Comparing indium vacancies by outward shift of the neighbours, density of states near the Fermi level and maximum shift of a host atom

This step of the workflow collects the outward shift of the neighbours, density of states near the Fermi level and maximum shift of a host atom of 12 indium vacancies, each calculated with PBEsol using VASP.

\begin{tabular}{lrrrrr}
\hline
crystal & crystal structure & defect & mean outward shift of neighbours (Å) & DOS within 0.4 eV of the Fermi level (states/eV per atom) & max. shift of a host atom (Å) \\
\hline
InTe & rock salt & In vacancy, cell of 31 atoms & 0.0 & 0.41 & 0.032 \\
InPd5As & P4/mmm & In vacancy, cell of 27 atoms & 0.0 & 0.32 & 0.050 \\
GaInSe2 & P4/mmm & In vacancy, cell of 31 atoms & 0.0 & 0.36 & 0.054 \\
YIn3 & Cu3Au type & In vacancy, cell of 31 atoms & 0.0 & 0.43 & 0.096 \\
In2Bi & P6\_3/mmc & In vacancy (11-fold site), cell of 35 atoms & -0.1 & 0.45 & 0.102 \\
InAu3 & Pmmn & In vacancy, cell of 31 atoms & -0.1 & 0.32 & 0.106 \\
In & R-3m & In vacancy, cell of 26 atoms & -0.1 & 0.44 & 0.158 \\
LiInAg2 & Heusler & In vacancy, cell of 31 atoms & -0.2 & 0.28 & 0.221 \\
In4Sb3As & R3m & In vacancy (site 4 of 4), cell of 31 atoms & -0.4 & 0.28 & 0.445 \\
LiInO & P4/mmm & In vacancy, cell of 23 atoms & 0.3 & 0.21 & 0.468 \\
AlIn2Sb2N & P3m1 & In vacancy (4-fold site), cell of 23 atoms & -0.5 & 0.30 & 0.562 \\
GaIn3Sb2As2 & Pm & In vacancy (site 1 of 3), cell of 31 atoms & -0.5 & 0.23 & 0.809 \\
\hline
\end{tabular}

Of the crystals in the table, the In vacancy in In2Bi has the highest density of states near the Fermi level, at 0.45 states/eV per atom, and the In vacancy in LiInO has the lowest, at 0.21 states/eV per atom. Across most of the table, the crystals with a larger maximum shift of a host atom are the ones with a lower density of states near the Fermi level.

The In vacancy in InPd5As and the In vacancy in In are one counterexample. The maximum shift of a host atom of the In vacancy in In (0.158 Å) is larger than that of the In vacancy in InPd5As (0.050 Å), but the density of states near the Fermi level of the In vacancy in In (0.44 states/eV per atom) is higher than that of the In vacancy in InPd5As (0.32 states/eV per atom). A further exception concerns the In vacancy in In2Bi and the In vacancy in InTe. The In vacancy in In2Bi has the larger maximum shift of a host atom of the two (0.102 Å against 0.032 Å), yet its density of states near the Fermi level of 0.45 states/eV per atom is higher than the 0.41 states/eV per atom of the In vacancy in InTe. Taken together, the 3 crystals in the table that contain antimony have a mean density of states near the Fermi level of 0.27 states/eV per atom. For the other crystals, the mean is 0.36 states/eV per atom.